The values in the table are not measured but calculated: Debye temperature, shear modulus and effective hole mass for 11 crystals that contain bismuth, obtained with PBEsol in the unnamed plane-wave code.

```
crystal             elastic Debye temperature (K)  shear modulus (GPa)  hole mass (mₑ)
BaSrLi2Bi2 (P-3m1)                            210                23.81           0.100
CaMg2Bi2 (P-3m1)                              219                23.89           0.094
CaLiBi (P4/nmm)                               237                24.91           0.163
RbBiO2 (R-3m)                                 286                38.24           1.728
Y3BiSe2O4 (Amm2)                              293                34.50           0.617
Li9BiSb2 (Immm)                               320                26.06           0.252
SrBiSbO6 (P312)                               344                40.87           3.771
BiVO4 (P4/nbm)                                369                47.08           0.431
Ca6BiSbN2 (Fm-3m)                             398                52.16           0.121
GaBiTeO6 (P312)                               425                64.45           0.620
Mg2BiSb3O12 (Cmm2)                            535                86.18           1.536
```

Crystals with a higher Debye temperature mostly have a higher shear modulus as well. A case that runs against it is Li9BiSb2, whose Debye temperature of 320 K exceeds the 286 K of RbBiO2, while its shear modulus of 26.06 GPa is lower than the value for RbBiO2, 38.24 GPa. If we separate the 3 crystals that contain lithium from the rest, the mean shear modulus is 24.93 GPa for the first group and 48.42 GPa for the second. In this set, no crystal has a shear modulus above that of Mg2BiSb3O12 (86.18 GPa), and none has one below that of BaSrLi2Bi2 (23.81 GPa).

The calculations say nothing about whether each of these crystals can be made. Some of them exist only on paper so far.